This memo covers 13 crystals with the hcp structure. For each one the table gives volume per atom, lattice parameter c and density, as calculated with RPBE in SIESTA.

| crystal | volume per atom (Å³) | c (Å) | density (g/cm³) |
|---|---|---|---|
| Nb | 19.072 | 5.26 | 8.09 |
| Ru | 14.002 | 4.32 | 11.99 |
| Zr | 24.020 | 5.21 | 6.31 |
| Ti | 17.984 | 4.71 | 4.42 |
| Pd | 15.800 | 4.64 | 11.18 |
| Mg | 23.526 | 5.18 | 1.72 |
| Mo | 16.386 | 4.91 | 9.72 |
| Al | 16.775 | 4.79 | 2.67 |
| Ir | 14.791 | 4.48 | 21.58 |
| Ba | 57.835 | 7.06 | 3.94 |
| Li | 20.586 | 5.02 | 0.56 |
| Ta | 19.129 | 5.16 | 15.71 |
| K | 67.090 | 7.58 | 0.97 |

K comes out on top for lattice parameter c with 7.58 Å, while Ru sits at the bottom with 4.32 Å. Sorting by lattice parameter c mostly sorts by volume per atom as well: crystals with a larger lattice parameter c generally show a larger volume per atom. Nb and Mg are a case where it does not hold. Nb has 5.26 Å for lattice parameter c and Mg has 5.18 Å, yet the volume per atom of Nb is smaller, at 19.072 Å³ against 23.526 Å³.